Results for crystals of space group P2: volume per atom and formation energy

The table below lists the volume per atom and formation energy of 15 crystals of space group P2. All values were calculated with PET-MAD-S 1.6+D3(BJ) in UPET.

| crystal | volume per atom (Å³) | formation energy (eV/atom) |
|---|---|---|
| ZrHfI8 | 40.1 | −1.35 |
| HfSnI8 | 39.9 | −0.99 |
| HfTiI8 | 38.6 | −1.24 |
| ZrHfBr8 | 32.1 | −1.81 |
| HfTiBr8 | 30.9 | −1.68 |
| ZrHfBr4Cl4 | 29.9 | −1.99 |
| HfTiBr6Cl2 | 29.9 | −1.77 |
| TiBr3Cl | 28.5 | −1.64 |
| TiBr2Cl2 | 27.4 | −1.72 |
| HfSnCl8 | 27.0 | −1.66 |
| Al2AsPSe4S4 | 26.3 | −0.56 |
| HfTiCl8 | 26.0 | −2.02 |
| Zn2AsBr | 22.7 | −0.50 |
| ZrHfF8 | 12.0 | −4.01 |
| Sc5AlIn2N8 | 11.1 | −1.59 |

The two ends of the volume per atom column are ZrHfI8, whose value of 40.1 Å³ is the largest, and Sc5AlIn2N8, whose value of 11.1 Å³ is the smallest. There is no clear connection here between the volume per atom and the formation energy. A steady rise in the volume per atom is seen in the series HfTiCl8 26.0 Å³, HfTiBr8 30.9 Å³, HfTiI8 38.6 Å³, where one element is replaced by the next one down its group.

It should be kept in mind that some of these crystals exist only on paper, and calculations of this kind cannot show whether all of them can be made.